**Calculated maximum atomic spin moments for crystals that contain manganese**

For 14 crystals that contain manganese, the maximum atomic spin moments were calculated with PBE. The calculations were done in GPAW 26.7.0. The table shows the results. The structures used here come from an earlier relaxation with PBEsol. The mean atomic mass follows from the formula alone. No calculation was needed for it.

```
crystal	mean atomic mass (u)	max. spin moment of an atom (μB)
Li2MnO2 (P-3m1)	20.2	4.33
MnFePb4Te2Se4 (P3m1)	125.9	4.11
KLiMnS2 (I-4m2)	33.0	4.09
Mn2SnS4 (Cmmm)	51.0	3.98
Mn3TeSe2 (P3m1)	75.1	3.94
MnCoNiPt (P4mm)	91.9	3.25
MnNi9PdPt (P4mm)	73.7	3.06
Mn2CoIrGe2 (P-6m2)	84.4	2.64
MnGa (CsCl type)	62.3	2.56
MnFe2Si (Heusler)	48.7	2.35
MnFe7B4 (Cmm2)	40.8	1.77
MnW2Si (Heusler)	112.7	1.74
Na2Mn2CS (P4mm)	33.3	1.10
MnFeCo6Si8 (R3)	43.1	0.51
```

In this table, the maximum atomic spin moment and the mean atomic mass are not clearly related.